### Computed band gap and energy above the bulk for sheets that contain antimony

Listed below are the band gap and energy above the bulk of 10 sheets that contain antimony, as calculated with PBE+D3(BJ) in VASP.

| crystal | form | band gap (eV) | energy above the bulk (J/m²) |
|---|---|---|---|
| Ga2SbAs | 2 layers | 0.0 | 0.72 |
| In2SbI | 3 layers | 0.2 | 0.25 |
| SbAsTeSe2 | single layer | 0.8 | 0.45 |
| NaSbTeSe | 2 layers | 0.2 | 0.55 |
| InBi2SbTe3Se3 | single layer | 0.8 | 0.42 |
| TiZnSb2 | 3 layers | 0.0 | 0.58 |
| Sb4Te3S3 | 3 layers | 0.0 | 0.54 |
| BiSb5Te9 | 2 layers | 0.4 | 0.46 |
| InSb | 2 layers | 0.0 | 0.86 |
| ScSbTe3 | 2 layers | 0.3 | 0.42 |

- At the top end of the energy above the bulk range stands InSb with 0.86 J/m². The bottom end is In2SbI with 0.25 J/m².
- Sorting by band gap brings out a trend: the energy above the bulk is mostly lower where the band gap is larger, even if not in every case.
- Against this tendency, SbAsTeSe2 has a larger band gap than In2SbI (0.8 eV against 0.2 eV) but a higher energy above the bulk (0.45 J/m² against 0.25 J/m²).